Shear modulus and mean nearest-neighbour distance of crystals that contain carbon

Calculations with MACE-MPA-0 in MACE gave shear modulus and mean nearest-neighbour distance for 9 crystals that contain carbon. The results are listed below.

\begin{tabular}{lrr}
\hline
crystal & shear modulus (GPa) & mean nearest-neighbour distance (Å) \\
\hline
Hf2Ta3NbC6 (Cm) & 222.40 & 2.2340 \\
CrMoC2 (P-3m1) & 195.02 & 2.1050 \\
TiTaWC3 (Imm2) & 193.77 & 2.1661 \\
Ta3Nb3CN5 (Cm) & 168.33 & 2.1975 \\
TaCrAlC (P6\_3mc) & 116.53 & 2.2026 \\
Si7GeSnC7 (R3m) & 82.56 & 1.9626 \\
AuPd5C2 (C2) & 29.41 & 2.0983 \\
SiGePbC (I2\_12\_12\_1) & 21.45 & 2.1548 \\
CaPCN (R3m) & 6.72 & 1.6575 \\
\hline
\end{tabular}

- Hf2Ta3NbC6 has the largest mean nearest-neighbour distance in the table, 2.2340 Å. The smallest mean nearest-neighbour distance belongs to CaPCN, with 1.6575 Å.
- Where the shear modulus is higher, the mean nearest-neighbour distance is mostly larger too.
- CrMoC2 and TaCrAlC break the trend. The shear modulus is higher for CrMoC2 (195.02 GPa) than for TaCrAlC (116.53 GPa). The mean nearest-neighbour distance is smaller for CrMoC2 (2.1050 Å) than for TaCrAlC (2.2026 Å).